Computed lattice parameter a and formation energy of crystals of space group Pm-3

Using SevenNet-0 in SevenNet, we calculated the lattice parameter a and formation energy of 10 crystals of space group Pm-3, which the table below summarizes.

| crystal | a (Å) | formation energy (eV/atom) |
|---|---|---|
| Zr6ZnNi | 5.457 | −0.10 |
| V6GaGe | 4.778 | −0.27 |
| Nb6AlGa | 5.203 | −0.19 |
| V6SiGe | 4.742 | −0.40 |
| Nb6GaSn | 5.267 | −0.19 |
| Nb6CoRh | 5.139 | −0.13 |
| V6AlGe | 4.790 | −0.24 |
| Ta6AuSb | 5.289 | −0.10 |
| Zr6ZnPd | 5.499 | −0.19 |
| Nb6GaPt | 5.206 | −0.29 |

Of the crystals in the table, Zr6ZnPd has the largest lattice parameter a (5.499 Å) and V6SiGe the smallest lattice parameter a (4.742 Å). Where the formation energy is higher, the lattice parameter a is usually larger too. The trend does not hold for Nb6CoRh and Nb6GaSn. Although the formation energy of Nb6CoRh is higher (−0.13 eV/atom compared with −0.19 eV/atom), its lattice parameter a is smaller, at 5.139 Å against 5.267 Å. The 3 crystals that contain vanadium have a mean lattice parameter a of 4.770 Å, compared with 5.294 Å for the others.